The table lists minimum optical phonon frequency, volume per atom and maximum zone-centre phonon frequency without LO shift for 17 crystals that contain indium, calculated with r2SCAN+D4 in the unnamed plane-wave code.

| crystal | min. optical phonon at Γ (cm⁻¹) | volume per atom (Å³) | max. phonon at Γ, no LO shift (cm⁻¹) |
|---|---|---|---|
| Na2InAgO2 (I4mm) | 31.87 | 16.790 | 530 |
| In2SeS (P-6m2) | 17.72 | 28.297 | 279 |
| AlIn3BiAs3 (Amm2) | 15.05 | 28.967 | 301 |
| Ga3InTeSe3 (P3m1) | 16.37 | 27.341 | 296 |
| InCuSe2 (I-42d) | 56.52 | 24.272 | 215 |
| In2AsP (I-42d) | 58.79 | 26.809 | 324 |
| GaIn2Sb2P (P3m1) | 36.66 | 29.510 | 308 |
| Ga3InAs4 (P-43m) | 65.56 | 23.842 | 255 |
| KMg2InS4 (I-42m) | 89.72 | 24.657 | 340 |
| In3AsP2 (I-4m2) | 56.82 | 26.377 | 325 |
| InP (wurtzite) | 53.13 | 25.507 | 337 |
| InAg3 (Cu3Au type) | 93.60 | 18.098 | 153 |
| GaInSeS (P3m1) | 18.69 | 25.519 | 313 |
| Al3InAs4 (P-43m) | 74.92 | 23.899 | 372 |
| InAlN2 (P3m1) | 150.80 | 12.828 | 731 |
| In2AsP (R3m) | 48.44 | 26.825 | 309 |
| In2AsP (P3m1) | 37.91 | 26.820 | 331 |

The volume per atom is largest for GaIn2Sb2P, at 29.510 Å³, and smallest for InAlN2, at 12.828 Å³. Crystals with a higher minimum optical phonon frequency tend to have a smaller volume per atom. Exceptions exist, among them In2AsP (I-42d) and Na2InAgO2. The minimum optical phonon frequency of In2AsP (I-42d) is higher (58.79 cm⁻¹ versus 31.87 cm⁻¹), while its volume per atom is larger (26.809 Å³ versus 16.790 Å³). Compare also In2AsP (R3m) with GaInSeS: the higher minimum optical phonon frequency belongs to In2AsP (R3m) at 48.44 cm⁻¹, against 18.69 cm⁻¹ for GaInSeS, yet In2AsP (R3m) has the larger volume per atom, 26.825 Å³ against 25.519 Å³.